The table covers 11 crystals of three elements. Its columns give the density and mean nearest-neighbour distance, computed with r2SCAN in the unnamed code. Unlike the other values, the mean atomic mass is simply worked out from the formula.

| crystal | structure | density (g/cm³) | mean nearest-neighbour distance (Å) | mean atomic mass (u) |
|---|---|---|---|---|
| Mg5SeS4 | C2/m | 3.0 | 2.5880 | 32.9 |
| NiPd2Si6 | I4/mmm | 5.4 | 2.4173 | 48.9 |
| TaNbAl6 | Cmmm | 5.8 | 2.7086 | 54.5 |
| CdHgS2 | Pna2_1 | 6.1 | 2.5478 | 94.3 |
| HfSi2N4 | Cc | 6.5 | 1.7555 | 41.5 |
| ZrHfO4 | P2/c | 6.5 | 2.0619 | 55.6 |
| LuYIn2 | Heusler | 8.0 | 3.2154 | 123.4 |
| TaGeC2 | P6_3mc | 8.7 | 2.0270 | 69.4 |
| Lu3ZrSe4 | Pm-3m | 8.9 | 2.7885 | 116.5 |
| YGaPt2 | P6_3/mmc | 12.2 | 2.6999 | 137.2 |
| Ta6Si2B | P-62m | 13.9 | 2.5439 | 128.1 |

Here mean atomic mass and density mostly rise together. A higher mean atomic mass usually comes with a higher density. TaNbAl6 is an exception. Its mean atomic mass is higher than that of HfSi2N4 (54.5 u against 41.5 u). Yet its density is lower: 5.8 g/cm³ against 6.5 g/cm³. Compare TaNbAl6 with HfSi2N4. The first has heavier atoms but the lower density. The whole reason is the room they take up: 15.7 Å³ per atom, against 10.7 Å³. Density is mean atomic mass over volume per atom.